For 10 crystals of space group P4/mmm, the elastic constant C33, maximum zone-centre phonon frequency without LO shift, elastic constant C44 and density were calculated with SevenNet-0, using SevenNet, and are given in the following table.

| crystal | C33 (GPa) | max. phonon at Γ, no LO shift (cm⁻¹) | C44 (GPa) | density (g/cm³) |
|---|---|---|---|---|
| Ti2Co5NiW2 | 326.8 | 270.1 | 73.27 | 10.71 |
| Cs2CaV4O12 | 70.8 | 972.0 | 9.97 | 3.30 |
| MnCoNi6 | 237.2 | 283.9 | 86.05 | 8.77 |
| Fe2NiRu | 202.0 | 243.0 | 58.07 | 9.02 |
| CrMoO6 | 358.3 | 629.6 | 45.54 | 3.77 |
| NiPt2W | 358.4 | 171.9 | 118.67 | 18.08 |
| TiCrPb2O6 | 192.7 | 449.0 | 73.17 | 8.25 |
| Nb4WMo5 | 276.2 | 217.9 | 24.87 | 10.19 |
| NaInS | 73.4 | 170.8 | 3.73 | 3.33 |
| Ti2Nb2Co5Ni | 197.6 | 222.3 | 46.08 | 7.95 |

A higher density goes, as a rule, with a higher elastic constant C44. An exception is Nb4WMo5 compared with TiCrPb2O6. Although Nb4WMo5 has the higher density, 10.19 g/cm³ against 8.25 g/cm³, its elastic constant C44 of 24.87 GPa is lower than the 73.17 GPa of TiCrPb2O6. The 5 crystals that contain nickel have a mean elastic constant C44 of 76.43 GPa. For the remaining crystals the mean is 31.46 GPa. Of all crystals listed, NiPt2W has the highest elastic constant C44 (118.67 GPa) and NaInS the lowest (3.73 GPa).